**Crystals that contain nitrogen: calculated density and volume per atom**

This table holds the density and volume per atom that I calculated for 8 crystals that contain nitrogen. The calculations were done with PBE in VASP. The densities here are likely slightly too low, since PBE usually gives volumes slightly larger than measured.

```
crystal       structure  density (g/cm³)  volume per atom (Å³)
ZrHfAl2N4          P2/m              7.5                 10.51
Hf2Ti3N5           C2/m              9.0                 10.54
TaWN2              Pmm2             15.3                 10.64
TaWN2             P-6m2             15.3                 10.65
Lu2Al3N5           Immm              7.8                 10.72
AlGa5In2N8         P3m1              5.9                 12.65
Zr2Si2GeSnN8         Pm              4.6                 13.93
In5As2P2N           R3m              5.2                 25.49
```

The density and the volume per atom tend to move in opposite directions: a higher density usually comes with a smaller volume per atom. This does not hold for TaWN2 (P-6m2) and ZrHfAl2N4. Although TaWN2 (P-6m2) has the higher density (15.3 g/cm³ against 7.5 g/cm³), its volume per atom of 10.65 Å³ is larger than that of ZrHfAl2N4, 10.51 Å³. TaWN2 (P-6m2) has the larger volume per atom but is still denser than ZrHfAl2N4. The reason is the mass: its atoms weigh 98 u on average, against 47 u for ZrHfAl2N4, and density is mean atomic mass divided by volume per atom. Of all the crystals, In5As2P2N has the largest volume per atom, at 25.49 Å³, and ZrHfAl2N4 has the smallest, at 10.51 Å³.